### Table of formation energy, lattice parameter a and density for crystals of space group P-43m that contain lead

r2SCAN calculations in VASP give the formation energy, lattice parameter a and density of the 6 crystals of space group P-43m that contain lead listed here. The mean atomic mass follows directly from each formula.

| crystal | formation energy (eV/atom) | a (Å) | mean atomic mass (u) | density (g/cm³) |
|---|---|---|---|---|
| Cd3PbTe4 | -0.4555 | 6.7455 | 131.9 | 5.707 |
| Zn3PbTe4 | -0.3954 | 6.4166 | 114.2 | 5.743 |
| Hg3PbTe4 | -0.1735 | 6.7657 | 164.9 | 7.074 |
| GeSn3Pb4 | 0.1576 | 6.6601 | 157.2 | 7.069 |
| Ge4SnPb3 | 0.1950 | 6.3028 | 128.9 | 6.836 |
| GePb7 | 0.1971 | 6.8003 | 190.4 | 8.042 |

In most cases, the crystals with the higher mean atomic mass also have the larger lattice parameter a. Exceptions exist. For GeSn3Pb4, the mean atomic mass is 157.2 u and the lattice parameter a 6.6601 Å, for Cd3PbTe4 they are 131.9 u and 6.7455 Å, so the mean atomic mass of GeSn3Pb4 is higher while its lattice parameter a is smaller. At 6.8003 Å, the lattice parameter a of GePb7 is the largest in the table. At 6.3028 Å, that of Ge4SnPb3 is the smallest.